Using UPET 0.3.1 with PET-MAD-S 1.6, the shear modulus and mean nearest-neighbour distance were calculated for 10 crystals that contain molybdenum, and the table below gives the values.

\begin{tabular}{lrrr}
\hline
crystal & structure & shear modulus (GPa) & mean nearest-neighbour distance (Å) \\
\hline
NbMo5 & Cmmm & 89.6 & 2.7237 \\
MoGeO2 & R-3m & 60.8 & 2.1010 \\
TaWMo4 & Cmme & 97.1 & 2.7260 \\
Ta3MoC2 & P3m1 & 109.7 & 2.1664 \\
Ti2VMoN4 & Cm & 142.6 & 2.0614 \\
TiMoN2 & Imm2 & 205.0 & 2.1540 \\
Nb3Mo5 & C2/m & 70.5 & 2.7511 \\
HfMoO5 & C2/m & 38.9 & 1.8693 \\
TiAl4Mo & Amm2 & 72.7 & 2.6698 \\
Nb7Mo & Pm-3 & 48.9 & 2.6717 \\
\hline
\end{tabular}

No clear relation between shear modulus and mean nearest-neighbour distance appears in this table. Of all the entries, TiMoN2 reaches the highest shear modulus and HfMoO5 the lowest shear modulus, at 205.0 GPa and 38.9 GPa respectively.